## Computed electron affinity, minimum direct gap and ionisation energy for a set of films that contain silicon

Using VASP with HSE06, I calculated the electron affinity, minimum direct gap and ionisation energy of 10 films that contain silicon, and these are the values. The crystal structures had been relaxed with PBEsol before these calculations.

```
crystal	crystal structure	film	electron affinity (eV)	minimum direct gap (eV)	ionisation energy (eV)
Si3Sn(11-20)	P3m1	6.0 Å, H-capped	2.77	3.059	5.5
Si4GeSn(010)	Cm	6.0 Å, H-capped	3.03	2.204	5.2
Si3Br(111)	–	9 Å, H-capped, Br at the surface	4.23	2.316	5.8
TiSi3C4(11-20)	P3m1	6.3 Å	3.60	1.980	5.5
CaMgSi(010)	–	9 Å, Mg at the surface	2.77	0.735	3.5
Si3Ge(11-20)	R3m	7.8 Å, H-capped	3.23	1.866	5.1
SiGe3Sn2(010)	Cm	8.4 Å, H-capped	3.23	1.849	4.9
SiC(110)	zinc blende	15.4 Å, H-capped	3.11	2.628	5.7
SiGeN2O(001)	P2_1	4.8 Å	3.49	4.211	7.4
SnSiO4(010)	P2_1/c	4.6 Å	5.45	3.736	9.2
```

- As a tendency, I see a larger minimum direct gap in the crystals whose ionisation energy is higher.
- One exception is Si3Br(111): its ionisation energy is higher than that of Si3Sn(11-20) (5.8 eV against 5.5 eV), yet its minimum direct gap is smaller (2.316 eV against 3.059 eV).
- Of all entries, SnSiO4(010) shows the highest ionisation energy, at 9.2 eV, while the lowest ionisation energy belongs to CaMgSi(010), at 3.5 eV.